### Mean nearest-neighbour distance and band gap for films that contain fluorine

Each row is one of 6 films that contain fluorine. The columns hold mean nearest-neighbour distance and band gap. The values come from r2SCAN calculations run in the unnamed code.

\begin{tabular}{lrrrr}
\hline
crystal & crystal structure & film & mean nearest-neighbour distance (Å) & band gap (eV) \\
\hline
Li2ClF(11-20) & P3m1 & 7.1 Å & 1.93 & 6.38 \\
RbSbF6(11-20) & R-3 & 15.5 Å & 2.02 & 6.23 \\
CaClF(11-20) & P6\_3/mmc & 3.9 Å & 2.38 & 6.16 \\
K2TiF6(10-10) & P-3m1 & 4.9 Å & 2.06 & 5.39 \\
Cs2YAgF6(110) & Fm-3m & 6.6 Å & 2.34 & 3.64 \\
BaAlGeF(101) & P4/nmm & 3.9 Å & 2.52 & 1.03 \\
\hline
\end{tabular}

The mean nearest-neighbour distance ranges from 1.93 Å for Li2ClF(11-20) to 2.52 Å for BaAlGeF(101). Where the mean nearest-neighbour distance is larger, the band gap is usually smaller. CaClF(11-20) and K2TiF6(10-10) are one exception to this. The mean nearest-neighbour distance of CaClF(11-20) is larger (2.38 Å against 2.06 Å). Its band gap is larger (6.16 eV against 5.39 eV).